I calculated the mean nearest-neighbour distance and density of 7 crystals that contain iridium with MACE-MPA-0, using MACE 0.3.16, and the table lists the results. Of the quantities listed, only the mean atomic mass is not a calculated value, because it is given by the formula.

```
crystal            mean atomic mass (u)  mean nearest-neighbour distance (Å)  density (g/cm³)
CoIr2Ru (C2/m)                    136.1                                 2.66           16.611
FeCoIr6 (P4/mmm)                  158.5                                 2.69           18.998
RbLaIrO4 (I4mm)                    68.7                                 2.16            7.772
NiIrSi4 (P4/mmm)                   60.5                                 2.39            6.921
LaIrGe3 (I4mm)                    109.8                                 2.60            8.978
AgIr (P4/mmm)                     150.0                                 2.70           15.619
MnFe7Ni5Ir (P4mm)                  66.5                                 2.52            9.470
```

A higher mean atomic mass mostly goes with a larger mean nearest-neighbour distance in this table. FeCoIr6 has a higher mean atomic mass than AgIr (158.5 u against 150.0 u), yet its mean nearest-neighbour distance is smaller: 2.69 Å against 2.70 Å. I find the largest mean nearest-neighbour distance for AgIr and the smallest for RbLaIrO4, at 2.70 Å and 2.16 Å respectively.